Calculated formation energy, volume per atom and maximum atomic spin moment of crystals that contain phosphorus

Listed below are 17 crystals that contain phosphorus with their formation energy, volume per atom and maximum atomic spin moment. All values were calculated with PBE, using VASP.

| crystal | formation energy (eV/atom) | volume per atom (Å³) | max. spin moment of an atom (μB) |
|---|---|---|---|
| MgNi2P (Pnma) | -0.57 | 12.8 | 0.00 |
| ZrVP (Pnma) | -1.13 | 15.4 | 0.00 |
| VGeP3 (Pnma) | -0.14 | 18.1 | 1.72 |
| MnCoAsP7 (Cc) | -0.29 | 15.3 | 0.00 |
| Ba2Ni3As2P2 (Ibam) | -0.73 | 20.1 | 0.00 |
| Mn4CoB2P (I4/mcm) | -0.44 | 9.8 | 2.10 |
| V2OsP2 (Pnnm) | -0.40 | 13.1 | 0.00 |
| SmB5P (P4mm) | -0.13 | 11.6 | 5.51 |
| V5Ag3P6 (I-43m) | 0.09 | 18.6 | 1.74 |
| Y2CoNi11P7 (Pm) | -0.79 | 12.3 | 0.00 |
| SrMnCu9P4 (C2/m) | -0.24 | 14.4 | 3.12 |
| Hf9Fe3WP (P6_3/mmc) | -0.28 | 18.5 | 1.36 |
| Na8VP4 (Fd-3m) | -0.41 | 23.2 | 0.91 |
| Ta4CoP (P4/mcc) | -0.47 | 15.7 | 0.00 |
| YZnFe2P3 (Cmcm) | -0.52 | 17.4 | 2.25 |
| Cr2PI (Amm2) | 0.00 | 19.9 | 3.08 |
| Cs2CoP2 (Cmcm) | -0.36 | 31.0 | 1.03 |

The 3 crystals that contain nickel have a mean maximum atomic spin moment of 0.00 μB. The others average 1.63 μB. As a rule, though with exceptions, a crystal with a higher formation energy here also has a larger maximum atomic spin moment. Not every pair follows the tendency. MnCoAsP7 has a higher formation energy than YZnFe2P3 (-0.29 eV/atom and -0.52 eV/atom), but its maximum atomic spin moment is smaller (0.00 μB and 2.25 μB). Likewise for V5Ag3P6 and SrMnCu9P4. The formation energy of V5Ag3P6 is higher (0.09 eV/atom against -0.24 eV/atom), but its maximum atomic spin moment is smaller (1.74 μB against 3.12 μB).

Measured volumes are usually slightly smaller than those from PBE, so the calculated densities are a little low. Some of these crystals exist only on paper. Calculations of this sort do not show whether they can all be made.